Results for films with (11-20) faces that contain nitrogen: band gap and electron affinity

The table below lists the band gap and electron affinity of 7 films with (11-20) faces that contain nitrogen. I calculated all values with PBEsol in VASP 6.6.1. All structures were first relaxed with PBE, and I used them as they were.

| crystal | crystal structure | film | band gap (eV) | electron affinity (eV) |
|---|---|---|---|---|
| BN(11-20) | wurtzite | 10.2 Å | 4.0 | 2.79 |
| AlN(11-20) | wurtzite | 7.8 Å | 2.6 | 3.07 |
| ScAlN2(11-20) | P3m1 | 10.0 Å | 2.2 | 2.10 |
| B2PN(11-20) | R3m | 5.8 Å | 1.1 | 4.26 |
| Ga2PN(11-20) | P3m1 | 7.1 Å | 1.0 | 4.38 |
| InAlN2(11-20) | P3m1 | 10.0 Å | 1.0 | 4.38 |
| ScInN2(11-20) | R-3m | 6.6 Å | 0.3 | 4.10 |

- The band gap is largest for BN(11-20), with 4.0 eV, and smallest for ScInN2(11-20), with 0.3 eV.
- In most cases, the crystal with the larger electron affinity has the smaller band gap.
- Not every pair follows this. For Ga2PN(11-20) the electron affinity is 4.38 eV and for ScInN2(11-20) it is 4.10 eV, so Ga2PN(11-20) has the larger electron affinity, yet the band gap of Ga2PN(11-20), 1.0 eV, is larger than that of ScInN2(11-20), 0.3 eV.